## Calculated density of states near the Fermi level and maximum atomic spin moment of point defects in crystals that contain copper

This table gathers calculated values of density of states near the Fermi level and maximum atomic spin moment for 6 point defects in crystals that contain copper. The calculations used HSE06 and were run in the unnamed code.

| crystal | crystal structure | defect | DOS within 0.4 eV of the Fermi level (states/eV per atom) | max. spin moment of an atom (μB) |
|---|---|---|---|---|
| TiAlCu2 | Heusler | 25% V | 0.28 | 2.6 |
| CuRh2Si | Heusler | Ni-doped, cell of 32 atoms | 0.27 | 1.3 |
| Cu | fcc | V-doped, cell of 27 atoms | 0.28 | 2.5 |
| Cu4O3 | I4_1/amd | 16.7% N | 0.13 | 0.6 |
| Cu3Sn | P6_3/mmc | Mn-doped, cell of 24 atoms | 0.23 | 4.3 |
| CuAu | P4/mmm | Mn-doped, cell of 32 atoms | 0.25 | 4.5 |

Across these crystals, the density of states near the Fermi level gives little guide to the maximum atomic spin moment.